Films that contain antimony: calculated minimum direct gap and electron affinity

Here we compare 11 films that contain antimony in terms of their minimum direct gap and electron affinity. The values were computed with WC, using SIESTA 5.4.2. These calculations start from structures previously relaxed with PBEsol.

```
crystal,crystal structure,film,minimum direct gap (eV),electron affinity (eV)
CdSbS2Br(010),C2/m,3.9 Å,2.5,3.8
Al2SbP(11-20),P3m1,4.1 Å,1.8,3.7
AlGaSbAs(11-20),P3m1,4.2 Å,1.7,3.7
GaIn2SbAs2(11-20),P3m1,4.3 Å,1.7,3.6
Ga5SbAs4(11-20),R3m,8.1 Å,1.2,3.9
BiSbSe3(100),Pnma,11.6 Å,1.0,4.3
Ga3Sb2As(100),Imm2,8.4 Å,0.9,3.8
ZnSb(010),Pbca,11.5 Å,0.8,4.0
InBSbP(11-20),P3m1,5.8 Å,0.6,4.6
Y2CoAgSb2(11-20),R3m,9.1 Å,0.3,3.2
ScPdSb(110),half-Heusler,8.9 Å,0.2,3.5
```

The electron affinity spans a range from 3.2 eV for Y2CoAgSb2(11-20) to 4.6 eV for InBSbP(11-20). Knowing the minimum direct gap of a crystal here tells us little about its electron affinity, since the two do not appear to be related in any clear way.